For 20 crystals that contain iron, the bulk modulus and Young's modulus were calculated with MACE-MPA-0. The program used was MACE. The table below shows the results.

```
crystal         structure  bulk modulus (GPa)  Young's modulus (GPa)
Fe2CoNi3Pt2          Pmmm              207.68                    259
MnFeNi4Pt2           C2/m              208.21                    252
LaFe2As2           I4/mmm              122.34                    116
Fe12PdPt3          I4/mmm              160.11                    122
MnFe2Co2NiPdPt        R3m              154.12                    167
MnFe2Co             P-6m2              152.44                    175
FeCo6                R-3m              169.86                    186
MnFe2CoNi2Pt2        C2/m              192.65                    244
Fe2Co2Ni7Cu         P-4m2              193.84                    248
Fe3Bi3S8             R-3m               51.53                     64
Ti2FeSnC           P4/mmm              172.14                    179
Mn2Fe2CoNiPt2          Pc              139.24                    175
Fe2PdPt              C2/m              183.99                    192
Ga2Fe3Co3Rh2         P4mm              192.07                    229
Fe3Pd2               R-3m              148.54                    133
Fe3CoNi6Pt2            Pm              197.69                    230
MnFePt               Fmm2              125.33                    177
ScInFeS4             Imma               77.24                     68
FeNi2Pt                Pm              203.89                    244
MnFe3NiPt3           P2/m              201.38                    218
```

Crystals with a higher Young's modulus mostly have a higher bulk modulus as well. This is a tendency, not a strict rule. MnFePt and Fe12PdPt3 do not follow this tendency. MnFePt has the higher Young's modulus (177 GPa against 122 GPa), but its bulk modulus is lower (125.33 GPa against 160.11 GPa). The highest bulk modulus in the table belongs to MnFeNi4Pt2 (208.21 GPa), and the lowest to Fe3Bi3S8 (51.53 GPa).